We calculated the density of states near the Fermi level, formation energy and volume per atom of 9 crystals of space group Cm that contain selenium with rev-vdW-DF2, using VASP 6.6.1, and collected the results in the table. The mean atomic mass column needs no calculation of the crystal. The formula fixes it.

| crystal | DOS within 0.2 eV of the Fermi level (states/eV per atom) | formation energy (eV/atom) | volume per atom (Å³) | mean atomic mass (u) |
|---|---|---|---|---|
| GaSb3Te2Se4 | 0.08 | −0.2327 | 27.8 | 100.61 |
| Hf2TeSeS2 | 0.11 | −1.3887 | 25.2 | 104.61 |
| Hf3Te2Se3S | 0.16 | −1.2259 | 26.2 | 117.74 |
| Pt3TeSe4S | 0.22 | −0.3755 | 21.3 | 117.86 |
| ZrPt2Te3Se3 | 0.27 | −0.5919 | 24.9 | 122.34 |
| Re2Se3S | 0.40 | −0.3497 | 20.4 | 106.90 |
| Al3SbSeS2 | 0.41 | −0.3897 | 21.8 | 49.40 |
| NbWSe4 | 0.52 | −0.7073 | 21.0 | 98.77 |
| CoMoSe2S2 | 0.69 | −0.4772 | 18.2 | 62.82 |

Compare the density of states near the Fermi level and volume per atom columns: a higher density of states near the Fermi level tends to go with a smaller volume per atom. One pair that goes against it is Hf3Te2Se3S (density of states near the Fermi level 0.16 states/eV per atom, volume per atom 26.2 Å³) and Hf2TeSeS2 (density of states near the Fermi level 0.11 states/eV per atom, volume per atom 25.2 Å³). Hf3Te2Se3S has the higher density of states near the Fermi level, yet its volume per atom is larger. The 5 crystals that contain tellurium have a mean density of states near the Fermi level of 0.17 states/eV per atom, the others one of 0.51 states/eV per atom. Among these crystals, GaSb3Te2Se4 has the lowest density of states near the Fermi level (0.08 states/eV per atom) and CoMoSe2S2 the highest (0.69 states/eV per atom).